# Calculated minimum optical phonon frequency and elastic constant C13 of crystals of space group P4/nmm

The minimum optical phonon frequency and elastic constant C13 of 14 crystals of space group P4/nmm were calculated with PET-MAD-S 1.6 in UPET 0.3.1 and are tabulated below.

```
crystal    min. optical phonon at Γ (cm⁻¹)  C13 (GPa)
WS3                                -106.56       16.2
LiBe2GePb                            21.91       31.7
BaZnPdSb2                            52.18       46.4
CaIF                                 58.24       19.3
LaGaRu                               70.89       19.2
LiBe2Ge2                             72.93       34.0
NaSiSn                               79.38       23.1
TaAlN                                81.21       72.9
TaPdGe                               87.77      109.3
TaRuN                                88.08      147.0
VPdGe                                88.32       95.9
NbPdGe                               88.33       96.9
NbCu                                128.77      111.2
TiRuGe                              145.92      103.8
```

The highest minimum optical phonon frequency, 145.92 cm⁻¹, belongs to TiRuGe, the lowest, -106.56 cm⁻¹, to WS3. In most cases the elastic constant C13 is higher where the minimum optical phonon frequency is higher. Although the minimum optical phonon frequency of LaGaRu is higher than that of LiBe2GePb (70.89 cm⁻¹ against 21.91 cm⁻¹), its elastic constant C13 is lower (19.2 GPa against 31.7 GPa). Along VPdGe 88.32 cm⁻¹, NbPdGe 88.33 cm⁻¹, TaPdGe 87.77 cm⁻¹, with one element descending its group, the minimum optical phonon frequency shows no uniform trend. Imaginary phonon frequencies are listed in the table as negative values. Their presence shows that the structure is unstable in the given form.